# Results for copper-doped crystals: substitution energy and change in volume per atom

For 7 copper-doped crystals, the substitution energy and change in volume per atom were calculated with PET-OMat-S using UPET. The results are collected in the following table.

| crystal | crystal structure | defect | substitution energy (eV) | change in volume (%) |
|---|---|---|---|---|
| MgZnO2 | R-3m | Cu-doped, −1.6% biaxial strain in the (0001) plane, cell of 28 atoms | 4.83 | 0.23 |
| CoNi2RuSi8 | P2/m | Cu-doped, cell of 24 atoms | 1.38 | 0.94 |
| CoPtSi2 | Pmc2_1 | Cu-doped, cell of 32 atoms | 1.35 | 0.80 |
| LiPd2Sn | Heusler | Cu-doped, cell of 32 atoms | 1.02 | -0.22 |
| RuSi | P2_13 | Cu-doped, cell of 64 atoms | 0.86 | -0.30 |
| Ti2PdPt9 | P4/mmm | Cu-doped, cell of 24 atoms | 0.40 | -0.78 |
| Fe3Co2Ni | P-3m1 | Cu-doped, cell of 36 atoms | 0.37 | 0.17 |

The largest change in volume per atom in the table belongs to Cu-doped CoNi2RuSi8 (0.94 %), whereas the smallest change in volume per atom is found for Cu-doped Ti2PdPt9 (-0.78 %). Crystals with a larger change in volume per atom tend to have a higher substitution energy as well, although the relation is not strict. Against this tendency, Cu-doped Fe3Co2Ni has a larger change in volume per atom than Cu-doped RuSi (0.17 % and -0.30 %) but a lower substitution energy (0.37 eV and 0.86 eV). For the rest of the table the mean change in volume per atom is -0.27 %, whereas for the 3 crystals that contain cobalt it is 0.64 %. All defects considered are neutral. Their energies refer to atoms exchanged with the pure elements.